A table of films that contain ruthenium with density of states near the Fermi level and maximum atomic spin moment

We ran PBE in GPAW 26.7.0 on 11 films that contain ruthenium. What came out is the density of states near the Fermi level and maximum atomic spin moment you see in the table.

```
crystal,crystal structure,film,DOS within 0.2 eV of the Fermi level (states/eV per atom),max. spin moment of an atom (μB)
Fe2RhRu(110),–,"8 Å, Rh at the surface",1.48,3.040
Fe2Ru5(110),–,"9 Å, Fe at the surface",1.36,2.867
FeRu(110),CsCl type,10.5 Å,1.44,2.833
Fe3Ni5Ru2(110),–,"9 Å, Ru at the surface",1.07,2.722
FeCoRu(001),–,"12 Å, Ru at the surface",1.42,2.519
Fe2NiRu2(001),–,"7 Å, Ru at the surface",1.65,2.418
Fe3Ru2(111),–,"10 Å, Ru at the surface",1.10,1.770
Co3Ru2(111),–,"10 Å, Ru at the surface",1.40,1.616
CoRu4(10-10),–,"12 Å, Co at the surface",1.21,1.529
Co2Ru3(001),–,"10 Å, Co at the surface",1.65,1.469
Co2PdRuSi4(100),–,"9 Å, Pd at the surface",0.62,0.501
```

What about the maximum atomic spin moment and the density of states near the Fermi level? In this table I don't see a clear link between them. For the maximum atomic spin moment, the two ends are Fe2RhRu(110) at 3.040 μB and Co2PdRuSi4(100) at 0.501 μB. Split the table. The 7 crystals that contain iron have a mean maximum atomic spin moment of 2.596 μB. The others have 1.279 μB.